Computed band gap, volume per atom and lattice parameter b for crystals of space group P-1

All values of band gap, volume per atom and lattice parameter b in the table refer to 8 crystals of space group P-1 and were computed with CP2K 2026.2 at the LDA level. It is usual for LDA to give band gaps smaller than the measured ones.

```
crystal    band gap (eV)  volume per atom (Å³)   b (Å)
CoCuP4              0.00                13.934  4.7649
NiSb2F12            1.11                11.925  5.2451
MnSb2F12            0.64                12.671  5.3863
P3H5O10             5.75                 8.728  5.4932
AsP2H5O10           4.09                 9.194  5.5129
As3H5O10            3.70                 9.592  5.6035
Zn2AsO5             0.00                11.831  5.6642
Cd3Br4Cl2           2.56                26.299  6.7444
```

The 3 crystals that contain hydrogen have a mean band gap of 4.51 eV, while the remaining ones average 0.86 eV. The volume per atom tends to decrease as the band gap increases, so that crystals whose band gap is larger mostly show a smaller volume per atom. For Cd3Br4Cl2 and Zn2AsO5 the tendency does not hold. With 2.56 eV, the band gap of Cd3Br4Cl2 is larger than the 0.00 eV of Zn2AsO5, yet its volume per atom, 26.299 Å³, is larger than 11.831 Å³.